This table gives the Fermi velocity and density of states near the Fermi level for 17 crystals that contain indium. The values come from calculations with PBE, done in VASP 6.6.1. The mean atomic mass in the table was not calculated. It is taken from the formula.

```
crystal      structure  mean atomic mass (u)  mean Fermi velocity (×10⁵ m/s)  DOS within 0.2 eV of the Fermi level (states/eV per atom)
TmLuIn2        Heusler                   143                           1.526                                                        2.5
InCo2Cu           P3m1                    74                           2.875                                                        0.8
KInPd     half-Heusler                    87                           4.929                                                        0.5
LiInCdNi         F-43m                    73                           8.646                                                        0.4
InAg3           I4/mmm                   110                          11.590                                                        0.3
SmLuIn2        Heusler                   139                           1.319                                                        2.4
InNi2Sb          P-6m2                    88                           6.039                                                        0.6
InCuSnBi          P3m1                   127                           8.292                                                        0.5
InCu2Ag          F-43m                    87                          12.618                                                        0.3
In2CN             R-3m                    64                           4.887                                                        0.4
GaInSbN             Cm                    80                           6.067                                                        0.3
InCuSn            P3m1                    99                          10.600                                                        0.3
NaIn              R-3m                    69                           8.880                                                        0.5
InSi         CsCl type                    71                          12.948                                                        0.5
InNiAuSn          P3m1                   122                           7.268                                                        0.5
InAuSb2            R3m                   139                           5.712                                                        0.7
Li3In           I4/mmm                    34                           7.861                                                        0.4
```

The Fermi velocity is highest for InSi, with 12.948 ×10⁵ m/s. It is lowest for SmLuIn2, with 1.319 ×10⁵ m/s. The table shows an inverse link. A higher density of states near the Fermi level mostly comes with a lower Fermi velocity. Compare InSi with GaInSbN. The density of states near the Fermi level is higher for InSi (0.5 states/eV per atom) than for GaInSbN (0.3 states/eV per atom). Still, the Fermi velocity of InSi is higher, at 12.948 ×10⁵ m/s against 6.067 ×10⁵ m/s.